**Poisson's ratio, elastic constant C11 and Young's modulus, calculated for crystals of three elements**

Calculated with AM05 in Quantum ESPRESSO, the Poisson's ratio, elastic constant C11 and Young's modulus of 8 crystals of three elements are listed here.

| crystal | Poisson's ratio | C11 (GPa) | Young's modulus (GPa) |
|---|---|---|---|
| LuYO3 (P3m1) | 0.36 | 265.1 | 126.37 |
| Li2AlPt (F-43m) | 0.30 | 117.0 | 106.54 |
| TiCO4 (F-43m) | 0.38 | 168.8 | 97.60 |
| Li2AlPd (F-43m) | 0.30 | 95.2 | 87.07 |
| VFeBi (half-Heusler) | 0.41 | 269.5 | 84.46 |
| CsGeCl3 (cubic perovskite) | 0.26 | 58.1 | 39.27 |
| MgCdTe2 (P-4m2) | 0.34 | 58.5 | 35.61 |
| CsGeBr3 (cubic perovskite) | 0.26 | 50.7 | 34.27 |

Crystals with a higher elastic constant C11 mostly have a higher Poisson's ratio as well. Li2AlPt and MgCdTe2 go against this tendency. The elastic constant C11 of Li2AlPt is 117.0 GPa and that of MgCdTe2 is 58.5 GPa, but the Poisson's ratio of Li2AlPt, 0.30, is lower than that of MgCdTe2, 0.34. For CsGeCl3 and MgCdTe2 the elastic constants C11 are nearly equal, 58.1 GPa and 58.5 GPa, while the Poisson's ratios differ clearly, 0.26 and 0.34.